Table of formation energy, density and mean nearest-neighbour distance for crystals that contain cobalt

Below are 12 crystals that contain cobalt with their formation energy, density and mean nearest-neighbour distance. The values come from calculations with PBEsol, run in VASP. The mean atomic mass is not a calculated result. It follows from the formula.

| crystal | formation energy (eV/atom) | density (g/cm³) | mean atomic mass (u) | mean nearest-neighbour distance (Å) |
|---|---|---|---|---|
| FeCoPt6 (I4/mmm) | -0.1175 | 18.8 | 161 | 2.7119 |
| CoAs (Pnma) | -0.3735 | 8.6 | 67 | 2.2800 |
| MnBe2Co (Heusler) | -0.2377 | 6.1 | 33 | 2.2725 |
| Al6Co2Ni3Cu (Pmm2) | -0.5858 | 6.1 | 43 | 2.4575 |
| Co2NiSiGe2 (P3m1) | -0.2178 | 8.4 | 58 | 2.4293 |
| Mg5Co9Sb7 (P-6) | -0.0731 | 7.2 | 72 | 2.5510 |
| MnFe2Co (Cmcm) | -0.0518 | 9.5 | 56 | 2.3847 |
| Co3NiPd4 (R-3m) | 0.1009 | 10.8 | 83 | 2.5982 |
| Mn5Co4Pd (P4/mmm) | 0.0189 | 8.7 | 62 | 2.4651 |
| CoPdPtW (Pmmm) | 0.0230 | 16.5 | 136 | 2.6550 |
| Al4CoNiIr2 (Cmmm) | -0.7907 | 10.1 | 76 | 2.5023 |
| Co2Pt2SiGe (P3m1) | -0.3482 | 12.6 | 101 | 2.3595 |

The mean nearest-neighbour distance is largest for FeCoPt6 (2.7119 Å) and smallest for MnBe2Co (2.2725 Å). Most pairs of crystals follow one pattern. The one with the larger mean nearest-neighbour distance also has the higher mean atomic mass. One exception is Al6Co2Ni3Cu against CoAs. Al6Co2Ni3Cu has the larger mean nearest-neighbour distance (2.4575 Å against 2.2800 Å), but its mean atomic mass is lower: 43 u against 67 u.